Using G0W0@PBEsol in VASP, we calculated the band gaps of 14 crystals that contain selenium, and the results are collected in the table below. Each structure had first been relaxed with HSE06, a separate method from that used for the calculations themselves. The figure for mean atomic mass is no product of the calculations: the formula fixes it. These results do not reveal whether each crystal can be produced in practice. A few of them exist only on paper.

```json
[
  {"crystal": "CuSeCN", "structure": "R3m", "mean atomic mass (u)": 42.1, "band gap (eV)": 2.7},
  {"crystal": "Cu2SeC2SN2", "structure": "Pm", "mean atomic mass (u)": 36.3, "band gap (eV)": 2.9},
  {"crystal": "Mg3ZnSe2S2", "structure": "Cmm2", "mean atomic mass (u)": 45.0, "band gap (eV)": 3.7},
  {"crystal": "ZnBeTeSe", "structure": "Pmm2", "mean atomic mass (u)": 70.2, "band gap (eV)": 2.3},
  {"crystal": "ZnBeTeSe", "structure": "I-4m2", "mean atomic mass (u)": 70.2, "band gap (eV)": 2.5},
  {"crystal": "Be2Cd3Se4S", "structure": "I-4m2", "mean atomic mass (u)": 70.3, "band gap (eV)": 1.8},
  {"crystal": "Mg2CdSeS2", "structure": "Cmc2_1", "mean atomic mass (u)": 50.7, "band gap (eV)": 3.5},
  {"crystal": "Mg3ZnSe2S2", "structure": "Pm", "mean atomic mass (u)": 45.0, "band gap (eV)": 3.6},
  {"crystal": "Cu4SeC4S3N4", "structure": "R3m", "mean atomic mass (u)": 33.3, "band gap (eV)": 3.0},
  {"crystal": "ZnBeTeSe", "structure": "P222_1", "mean atomic mass (u)": 70.2, "band gap (eV)": 2.4},
  {"crystal": "MgZnSe2", "structure": "R3m", "mean atomic mass (u)": 61.9, "band gap (eV)": 2.7},
  {"crystal": "ZnBeTeSe", "structure": "Ima2", "mean atomic mass (u)": 70.2, "band gap (eV)": 2.4},
  {"crystal": "Cu4Se3C4SN4", "structure": "R3m", "mean atomic mass (u)": 39.2, "band gap (eV)": 2.8},
  {"crystal": "Mg3ZnSe4", "structure": "P-43m", "mean atomic mass (u)": 56.8, "band gap (eV)": 3.5}
]
```

For band gap, Mg3ZnSe2S2 (Cmm2) sits at the upper end of the table with 3.7 eV and Be2Cd3Se4S at the lower end with 1.8 eV. On the whole, crystals with a higher mean atomic mass have a smaller band gap, though the rule is not strict. The trend is not without exceptions. The mean atomic mass of Mg3ZnSe2S2 (Cmm2) is higher than that of Cu4SeC4S3N4, 45.0 u compared with 33.3 u, but the band gap of Mg3ZnSe2S2 (Cmm2) is larger: 3.7 eV against 3.0 eV. A mean band gap of 2.3 eV for the 5 crystals that contain beryllium compares with 3.2 eV for all the others.